We have now calculated the shear modulus, elastic constant C44 and density of states near the Fermi level for 11 crystals that contain lithium, using PBEsol in VASP 6.6.1, and the results are collected in the table.

```
crystal   structure  shear modulus (GPa)  C44 (GPa)  DOS within 0.2 eV of the Fermi level (states/eV per atom)
LiTiFePt      F-43m                 52.9       63.3                                                       1.04
Li2CdSi     Heusler                 19.9       54.2                                                       0.33
Li2InPd       F-43m                 22.4       43.7                                                       0.37
Li3Zn         Fm-3m                  9.4       22.0                                                       0.45
LiMg2Pt     Heusler                 37.4       58.4                                                       0.37
Li2AlRu       F-43m                 41.2       66.7                                                       0.38
LiZn2Ru     Heusler                 42.8       83.2                                                       0.45
Li2MgCd       F-43m                 16.7       31.7                                                       0.37
Li3Cd         Fm-3m                  9.3       21.0                                                       0.45
Li2TlCd       F-43m                 18.6       37.6                                                       0.25
LiTl      CsCl type                 18.8       27.4                                                       0.33
```

- The shear modulus is highest for LiTiFePt and lowest for Li3Cd, with values of 52.9 GPa and 9.3 GPa.
- As a rough rule here, the higher the shear modulus, the higher the elastic constant C44.
- The trend does not hold for LiTiFePt compared with Li2AlRu. With 52.9 GPa against 41.2 GPa, LiTiFePt has the higher shear modulus, but its elastic constant C44 of 63.3 GPa is lower than that of Li2AlRu, which is 66.7 GPa.